### Results for crystals that contain zinc: density and mean nearest-neighbour distance

The table below lists the density and mean nearest-neighbour distance of 8 crystals that contain zinc, which I calculated with PBE in VASP 6.6.1. The column with the mean atomic mass is determined by the formula of each crystal rather than by the calculations.

| crystal | density (g/cm³) | mean atomic mass (u) | mean nearest-neighbour distance (Å) |
|---|---|---|---|
| ZnCr2O4 (I4_1/amd) | 5.243 | 33.3 | 1.9918 |
| Ba3Mg2ZnB3O9F3 (R3) | 4.273 | 36.2 | 1.7658 |
| Li2Zn2GaSb (Pm) | 4.987 | 56.0 | 2.6488 |
| CdZnS2 (F-43m) | 4.354 | 60.5 | 2.4256 |
| MgZn2 (P6_3/mmc) | 5.133 | 51.7 | 2.7258 |
| DyZn (CsCl type) | 8.017 | 113.9 | 3.1298 |
| Sr2ZnB2O6 (C2/m) | 4.539 | 32.6 | 1.6759 |
| MgZn2CdSe4 (Pm) | 4.683 | 72.9 | 2.5188 |

As a rule, though with some exceptions, I find a larger mean nearest-neighbour distance for crystals whose mean atomic mass is higher. This does not hold for CdZnS2 and MgZn2. Although the mean atomic mass of CdZnS2 is higher (60.5 u compared with 51.7 u), its mean nearest-neighbour distance of 2.4256 Å is smaller than the 2.7258 Å of MgZn2. In this set, the mean nearest-neighbour distance is largest for DyZn and smallest for Sr2ZnB2O6.